## A table of band gap and mean nearest-neighbour distance for crystals that contain aluminium

Listed in the table are the band gap and mean nearest-neighbour distance of 17 crystals that contain aluminium, computed with r2SCAN using the VASP 6.6.1 code. The mean atomic mass, by contrast, is not a result of the calculations. It can be found from the formula.

```
crystal             band gap (eV)  mean atomic mass (u)  mean nearest-neighbour distance (Å)
AlNO4 (I-4)                  6.67                  17.5                               1.4390
Al7InN8 (P3m1)               3.76                  26.0                               1.9001
AlGaIn2P4 (P-42m)            1.58                  56.3                               2.4238
Al3Sb2P (Cm)                 1.01                  59.2                               2.5000
SrAl2C2 (P-3m1)              0.68                  33.1                               2.2370
Al2GaInSb4 (P-42m)           0.60                  90.7                               2.6955
AlNiAg3 (Cm)                 0.00                  81.9                               2.7121
Al2PtIr (P-3m1)              0.00                 110.3                               2.5854
AlGa2InSb3P (P1)             0.00                  84.7                               2.5465
AlMo3C2 (P6_3/mmc)           0.00                  56.5                               2.2289
Zr3HfAl12 (Amm2)             0.00                  48.5                               2.8224
Ti2Al3Cu (Cm)                0.00                  40.0                               2.6833
Al3Ag (P4/mmm)               0.00                  47.2                               2.8341
TiTaAl6 (Cmmm)               0.00                  48.8                               2.6996
Al2GaBi2P (Imm2)             0.00                  95.4                               2.5016
AlGa (P4/mmm)                0.00                  48.4                               2.8288
Al8FeRuOs2 (Pm)              0.00                  62.8                               2.5472
```

Of all the crystals in the table, Al3Ag has the largest mean nearest-neighbour distance, at 2.8341 Å, and AlNO4 the smallest mean nearest-neighbour distance, at 1.4390 Å. As a rule, though not without exceptions, the crystals whose mean nearest-neighbour distance is larger have a smaller band gap. Al2GaInSb4 and AlMo3C2 are an example that does not fit. Although the mean nearest-neighbour distance of Al2GaInSb4 is larger (2.6955 Å, versus 2.2289 Å for AlMo3C2), its band gap is larger (0.60 eV, versus 0.00 eV).